Young's modulus, bulk modulus and lattice parameter a in crystals of space group P-43m that contain selenium, computed values

Calculated values only: Young's modulus, bulk modulus and lattice parameter a of 6 crystals of space group P-43m that contain selenium, obtained with SIESTA at the PBE level.

| crystal | Young's modulus (GPa) | bulk modulus (GPa) | a (Å) |
|---|---|---|---|
| Zn4SeS3 | 74.5 | 76.3 | 5.5082 |
| Cd4TeSe3 | 37.6 | 42.7 | 6.3381 |
| Cd4Te3Se | 30.5 | 36.9 | 6.5473 |
| Hg4SeS3 | 48.4 | 65.7 | 6.0020 |
| Mg4TeSe3 | 39.9 | 41.7 | 6.1648 |
| Cd4Se3S | 40.3 | 49.1 | 6.1432 |

Ranking by Young's modulus gives precisely the reverse of the ranking by lattice parameter a.